For 7 crystals of space group R3m, effective electron mass and minimum direct gap were calculated with PBE using FLEUR MaX-R8.1. The results are listed below. Before the calculations, each structure was relaxed with PBE+D3(BJ). The mean atomic mass is not a calculated result. It follows from the formula.

```json
[
  {"crystal": "BiSbTeSe2", "electron mass (mₑ)": 0.1, "mean atomic mass (u)": 123, "minimum direct gap (eV)": 0.4},
  {"crystal": "BiAsTeSe2", "electron mass (mₑ)": 0.1, "mean atomic mass (u)": 114, "minimum direct gap (eV)": 0.4},
  {"crystal": "MoTeSe", "electron mass (mₑ)": 0.5, "mean atomic mass (u)": 101, "minimum direct gap (eV)": 1.3},
  {"crystal": "ScSbTeSe2", "electron mass (mₑ)": 0.6, "mean atomic mass (u)": 90, "minimum direct gap (eV)": 0.6},
  {"crystal": "MoAsBr", "electron mass (mₑ)": 0.5, "mean atomic mass (u)": 84, "minimum direct gap (eV)": 0.8},
  {"crystal": "MoAsF", "electron mass (mₑ)": 0.8, "mean atomic mass (u)": 63, "minimum direct gap (eV)": 1.3},
  {"crystal": "LiInNCl", "electron mass (mₑ)": 0.2, "mean atomic mass (u)": 43, "minimum direct gap (eV)": 1.1}
]
```

Effective electron mass and minimum direct gap tend to rise together: where effective electron mass is larger, minimum direct gap is usually larger. An exception: ScSbTeSe2 has an effective electron mass of 0.6 mₑ against 0.2 mₑ for LiInNCl, so the larger value, but a minimum direct gap of 0.6 eV against 1.1 eV, which is smaller. The 3 crystals that contain molybdenum have a mean effective electron mass of 0.6 mₑ. The others average 0.2 mₑ.